For 7 crystals that contain lead we list here the minimum direct gaps, which were obtained from calculations with AM05, carried out in Elk 10.4.9. The crystal structures used here had been relaxed beforehand with PBE. Of the quantities in the table, only the mean atomic mass is not a calculated result, being given by the formula of each crystal.

```
crystal                    minimum direct gap (eV)  mean atomic mass (u)
PbTiO3 (cubic perovskite)                      1.6                    61
PbZrO3 (cubic perovskite)                      2.4                    69
SnPbO3 (cubic perovskite)                      2.1                    75
ZrPbSeO2 (P4mm)                                2.3                    82
MgPbSeS (R3m)                                  2.1                    86
HfPbO3 (cubic perovskite)                      2.4                    87
PbSe (rock salt)                               0.4                   143
```

No clear connection between the mean atomic mass and the minimum direct gap can be made out in this table.